Maximum zone-centre phonon frequency without LO shift, density and mean nearest-neighbour distance of crystals of two elements

The maximum zone-centre phonon frequency without LO shift, density and mean nearest-neighbour distance given here for 6 crystals of two elements were calculated, with LDA+U as the method and the unnamed code as the code.

```
crystal	structure	max. phonon at Γ, no LO shift (cm⁻¹)	density (g/cm³)	mean nearest-neighbour distance (Å)
TiSe2	P4_2/mnm	319	5.16	2.4803
TiS2	P4_2/mnm	405	3.25	2.3608
Ag2O	Pn-3m	599	7.72	2.0078
Cu2O	Pn-3m	672	6.34	1.8258
Li2O	Pn-3m	782	1.47	1.7631
TiO2	P4_2/mnm	814	4.34	1.9402
```

As a rule, the mean nearest-neighbour distance tends to be smaller where the maximum zone-centre phonon frequency without LO shift is higher. An example that does not fit is TiO2, whose maximum zone-centre phonon frequency without LO shift (814 cm⁻¹) is higher than that of Cu2O (672 cm⁻¹), although its mean nearest-neighbour distance (1.9402 Å) is larger than that of Cu2O (1.8258 Å).